**Films with (001) faces that contain antimony and their calculated work function and density of states near the Fermi level**

Using VASP 6.6.1 with r2SCAN, we computed the work function and density of states near the Fermi level of 6 films with (001) faces that contain antimony, and the table reports the results. Relaxation of the crystal structures had been carried out earlier, with PBE.

```
crystal         crystal structure                     film  work function (eV)  DOS within 0.2 eV of the Fermi level (states/eV per atom)
Au3Sn8Sb4(001)                  –  10 Å, Sb at the surface                 4.3                                                       0.36
PdSbTe(001)                 P2_13                   10.0 Å                 4.6                                                       0.41
NiSbS(001)                  P2_13                   11.9 Å                 4.8                                                       0.43
YSb(001)                rock salt                   18.6 Å                 4.2                                                       0.08
AuSb2(001)                   Pa-3                   13.6 Å                 4.5                                                       0.36
PdSbS(001)                  P2_13                    9.4 Å                 4.9                                                       0.43
```

The work function and the density of states near the Fermi level broadly rise together: a larger work function usually goes with a higher density of states near the Fermi level.